The table below gives the calculated mean nearest-neighbour distance, maximum zone-centre phonon frequency without LO shift and density of 10 crystals of space group Cm, obtained with PET-OMat-S in UPET.

| crystal | mean nearest-neighbour distance (Å) | max. phonon at Γ, no LO shift (cm⁻¹) | density (g/cm³) |
|---|---|---|---|
| Ti3VO8 | 1.84 | 877 | 3.7 |
| Al2Ga3SbN6 | 1.95 | 728 | 5.3 |
| CdCu4O5 | 1.98 | 451 | 6.0 |
| Sc3GaInN5 | 2.21 | 590 | 5.6 |
| Cu6SeS5 | 2.23 | 426 | 4.9 |
| Si2Ge3Sn | 2.45 | 443 | 4.5 |
| Si4Ge7Pb3 | 2.49 | 363 | 5.6 |
| Al5GaSb4P2 | 2.54 | 362 | 3.9 |
| In4AsP3 | 2.59 | 311 | 4.8 |
| Ge7Te3Se3S | 2.63 | 240 | 5.4 |

Ti3VO8 has the highest maximum zone-centre phonon frequency without LO shift in the table (877 cm⁻¹), and Ge7Te3Se3S the lowest maximum zone-centre phonon frequency without LO shift (240 cm⁻¹). On the whole, the mean nearest-neighbour distance is smaller where the maximum zone-centre phonon frequency without LO shift is higher. Not every pair fits. Sc3GaInN5 has a maximum zone-centre phonon frequency without LO shift of 590 cm⁻¹ and CdCu4O5 one of 451 cm⁻¹, yet the mean nearest-neighbour distance of Sc3GaInN5 (2.21 Å) is larger than that of CdCu4O5 (1.98 Å). Although their maximum zone-centre phonon frequencies without LO shift are close, at 451 cm⁻¹ for CdCu4O5 and 443 cm⁻¹ for Si2Ge3Sn, the mean nearest-neighbour distances differ clearly: 1.98 Å against 2.45 Å.